For 12 crystals of space group Pmmm, the densities of states near the Fermi level were calculated with PBE using GPAW. The results are collected in the following table. Structural relaxation had been performed separately, with PBEsol, before the values reported here were computed. The mean atomic mass is obtained from the formula of each compound and is therefore not an outcome of the calculations.

| crystal | DOS within 0.2 eV of the Fermi level (states/eV per atom) | mean atomic mass (u) |
|---|---|---|
| HfTaSi2 | 0.51 | 103.9 |
| YNbB4 | 0.13 | 37.5 |
| Fe2Ni3Au3 | 1.19 | 109.8 |
| AlIn3As4 | 0.37 | 83.9 |
| KLaSi4 | 0.33 | 48.4 |
| Al5Mo3 | 0.62 | 52.8 |
| AlIn3Sb4 | 0.48 | 107.3 |
| YTaB4 | 0.12 | 52.2 |
| CsLaSi4 | 0.31 | 64.0 |
| AlIn3P4 | 0.32 | 61.9 |
| TiAl2W | 0.51 | 71.4 |
| Al3CuPtRh | 0.36 | 73.7 |

The density of states near the Fermi level and the mean atomic mass show a broad tendency to go together. Crystals with a higher density of states near the Fermi level mostly also have a higher mean atomic mass. The trend does not hold for all pairs. The density of states near the Fermi level of Al5Mo3 is higher than that of AlIn3As4 (0.62 states/eV per atom against 0.37 states/eV per atom), but its mean atomic mass is lower (52.8 u against 83.9 u). KLaSi4 and CsLaSi4 also depart from the tendency. The density of states near the Fermi level of KLaSi4 is higher (0.33 states/eV per atom compared with 0.31 states/eV per atom), but its mean atomic mass is lower, at 48.4 u against 64.0 u for CsLaSi4. Among the entries, Fe2Ni3Au3 has the highest density of states near the Fermi level, at 1.19 states/eV per atom, and YTaB4 has the lowest density of states near the Fermi level, at 0.12 states/eV per atom.